This table holds calculated values of the longitudinal speed of sound, elastic constant C13, minimum optical phonon frequency and shear modulus for 11 crystals that contain lanthanum. All calculations used PET-OMat-S and were run in UPET 0.3.1.

\begin{tabular}{lrrrr}
\hline
crystal & longitudinal speed of sound (km/s) & C13 (GPa) & min. optical phonon at Γ (cm⁻¹) & shear modulus (GPa) \\
\hline
LaPb2BiO6 (R-3) & 3.755 & 41 & 50 & 34.19 \\
LaFeBiO (P4/nmm) & 3.594 & 57 & 35 & 20.85 \\
LiLaAg (P-6m2) & 2.964 & 32 & 88 & 9.84 \\
La2ScFeO6 (R-3) & 5.800 & 66 & 33 & 55.52 \\
LaAl2As2 (P-3m1) & 4.540 & 37 & 107 & 29.55 \\
LaMnBiAs (I4/mmm) & 3.765 & 36 & 54 & 38.97 \\
LaTiGa4 (P6/mmm) & 4.386 & 61 & 22 & 37.62 \\
La2TiGaO6 (P4/mmm) & 6.390 & 115 & -26 & 73.39 \\
LaHfTaO6 (P312) & 5.267 & 89 & 70 & 55.62 \\
LaY (R-3m) & 3.245 & 12 & 60 & 20.92 \\
LaCdGe (P-6m2) & 3.922 & 29 & -44 & 36.70 \\
\hline
\end{tabular}

As a rule, the longitudinal speed of sound tends to be higher where the shear modulus is higher. Compare LaMnBiAs and LaAl2As2: LaMnBiAs has a higher shear modulus, 38.97 GPa against 29.55 GPa, and still its longitudinal speed of sound of 3.765 km/s is lower than the 4.540 km/s of LaAl2As2. For the 5 entries that contain oxygen, the longitudinal speed of sound averages 4.961 km/s. The remaining entries average 3.804 km/s. La2TiGaO6 has the highest longitudinal speed of sound in the table, 6.390 km/s, and LiLaAg the lowest, 2.964 km/s. Newcomers sometimes read a negative entry in the phonon frequency table as an error. It is not. A negative value stands for an imaginary frequency, and that tells us the structure is not stable as given.